This table holds calculated work function and density of states near the Fermi level for 10 films that contain antimony. The calculations were done in SIESTA 5.4.2 at the PBE level. Before these calculations, all structures were relaxed with PBEsol.

| crystal | crystal structure | film | work function (eV) | DOS within 0.2 eV of the Fermi level (states/eV per atom) |
|---|---|---|---|---|
| YSb(001) | rock salt | 18.3 Å | 3.96 | 0.122 |
| GeSb2Te2Se2(11-20) | R-3m | 8.5 Å | 4.23 | 0.303 |
| PdSbSe(001) | P2_13 | 12.6 Å | 4.69 | 0.341 |
| LaSbTe(100) | P4/nmm | 10.9 Å | 4.08 | 0.438 |
| Ga2Pd4PbSb(100) | – | 7 Å, Pb at the surface | 3.96 | 0.449 |
| InPd2Sb(100) | Pmn2_1 | 5.9 Å | 4.30 | 0.556 |
| AuSn2Sb2(010) | Aea2 | 6.6 Å | 4.14 | 0.558 |
| CrSb2(001) | Pnnm | 7.9 Å | 4.14 | 0.571 |
| InAuSb2(11-20) | P3m1 | 4.3 Å | 4.67 | 0.780 |
| ZrHfRu2Sb2(11-20) | R3m | 4.4 Å | 3.63 | 0.904 |

For this set of crystals, the work function and the density of states near the Fermi level appear to vary independently of each other.